**Computed density of states near the Fermi level, distance to the site's neighbours and change in volume per atom of point defects in crystals that contain tungsten**

This memo reports density of states near the Fermi level, distance to the site's neighbours and change in volume per atom for 18 point defects in crystals that contain tungsten. All values come from r2SCAN+rVV10 calculations in VASP.

| crystal | crystal structure | defect | DOS within 0.4 eV of the Fermi level (states/eV per atom) | mean distance to neighbours (Å) | change in volume (%) |
|---|---|---|---|---|---|
| Al5CuW2 | P4/mmm | In-doped, cell of 32 atoms | 0.122 | 2.80 | 1.46 |
| NbW2Mo | P2/m | 25% Hf, +1% biaxial strain in the (001) plane | 0.460 | 2.79 | 0.31 |
| ZrWTeSe3 | P-3m1 | 16.7% In | 0.237 | 2.76 | -0.26 |
| NbW2MoSi8 | Cmmm | 12.5% Ga | 0.288 | 2.66 | 1.67 |
| TaW2MoS8 | Pmm2 | Bi-doped, cell of 24 atoms | 0.152 | 2.65 | 5.85 |
| NbWTe2S2 | P-6m2 | In-doped, cell of 24 atoms | 0.641 | 2.63 | 4.75 |
| W3MoTe5Se3 | Pm | As-doped, cell of 24 atoms | 0.270 | 2.56 | -0.84 |
| NbWTe3S | P3m1 | As-doped, cell of 24 atoms | 0.460 | 2.55 | -1.39 |
| TaWSe4 | P-6m2 | 25% As, +0.5% biaxial strain in the (0001) plane | 0.587 | 2.51 | -5.44 |
| NbW3S8 | Imm2 | 12.5% Cl | 0.011 | 2.49 | 0.36 |
| WSnSe2S2 | P3m1 | V-doped, cell of 24 atoms | 0.199 | 2.49 | -0.96 |
| WB | I4_1/amd | 25% P | 0.413 | 2.44 | 12.55 |
| NbWSe4 | P-6m2 | 6.25% P | 0.437 | 2.41 | -0.57 |
| TaWCN | Pmm2 | 25% Si | 0.135 | 2.35 | 6.14 |
| TaWSe2S2 | P3m1 | 25% P | 0.234 | 2.30 | -3.33 |
| NbWS4 | P-6m2 | 25% P | 0.138 | 2.30 | -0.93 |
| WMoN2 | P6_3/mmc | 12.5% Sb | 0.391 | 2.29 | 2.21 |
| W2N3 | P6_3/mmc | Nb-doped, cell of 40 atoms | 0.356 | 2.16 | 0.30 |

We see no clear trend linking the change in volume per atom to the density of states near the Fermi level in these data. At 0.641 states/eV per atom, the density of states near the Fermi level of In-doped NbWTe2S2 is the highest in the set. NbW3S8 with 12.5% Cl has the lowest, 0.011 states/eV per atom.